The table lists minimum optical phonon frequency, maximum zone-centre phonon frequency without LO shift and formation energy for 10 crystals that contain tin, calculated with PBEsol in VASP 6.6.1.

| crystal | min. optical phonon at Γ (cm⁻¹) | max. phonon at Γ, no LO shift (cm⁻¹) | formation energy (eV/atom) |
|---|---|---|---|
| LiAlSn (half-Heusler) | 260 | 281 | -0.198 |
| MgSnN2 (I-42d) | 162 | 636 | -0.462 |
| MoSn2 (I4/mmm) | 152 | 217 | 0.040 |
| LiCdPdSn (F-43m) | 122 | 312 | -0.478 |
| AgSn2 (fluorite) | 95 | 120 | 0.001 |
| Li8SnO6 (P6_3cm) | 95 | 699 | -1.883 |
| V3Sn (Pm-3n) | 93 | 264 | -0.115 |
| Au3Sn (Fm-3m) | 80 | 109 | -0.042 |
| Si7SnC8 (P3m1) | 78 | 931 | -0.068 |
| Tl2SnAs2S6 (P-3) | 34 | 384 | -0.311 |

Of all entries, Si7SnC8 reaches the highest maximum zone-centre phonon frequency without LO shift, 931 cm⁻¹, while Au3Sn has the lowest maximum zone-centre phonon frequency without LO shift, 109 cm⁻¹. On the whole, the maximum zone-centre phonon frequency without LO shift is lower for crystals whose formation energy is higher. An exception: Si7SnC8 has a higher formation energy than LiCdPdSn (-0.068 eV/atom against -0.478 eV/atom), yet its maximum zone-centre phonon frequency without LO shift is higher (931 cm⁻¹ against 312 cm⁻¹).